Using Quantum ESPRESSO with PBEsol, we computed the lattice parameter c and elastic constant C12 of 9 crystals of space group R-3m that contain sulfur. The table gives the values.

| crystal | c (Å) | C12 (GPa) |
|---|---|---|
| AuIrS2 | 20.62 | 78.3 |
| YAgS2 | 17.80 | 63.7 |
| GaAuS2 | 21.41 | 40.1 |
| NaInS2 | 19.90 | 36.8 |
| LiScS2 | 17.98 | 34.3 |
| NaBiS2 | 20.18 | 27.4 |
| KLaS2 | 21.66 | 26.2 |
| RbLaS2 | 22.63 | 25.2 |
| CsLaS2 | 23.77 | 23.9 |

On the whole, the elastic constant C12 tended to be lower where the lattice parameter c was larger. The trend did not hold for AuIrS2 and LiScS2: AuIrS2 had the larger lattice parameter c (20.62 Å, against 17.98 Å for LiScS2), but its elastic constant C12, 78.3 GPa, was higher than that of LiScS2, 34.3 GPa. GaAuS2 and NaBiS2 also went against the trend: GaAuS2 had the larger lattice parameter c (21.41 Å against 20.18 Å), yet its elastic constant C12 was higher than that of NaBiS2 (40.1 GPa against 27.4 GPa). YAgS2 and LiScS2 had nearly the same lattice parameter c (17.80 Å and 17.98 Å) but clearly different elastic constants C12 (63.7 GPa and 34.3 GPa). The highest elastic constant C12 in the table was found for AuIrS2, at 78.3 GPa. The lowest elastic constant C12 was that of CsLaS2, at 23.9 GPa.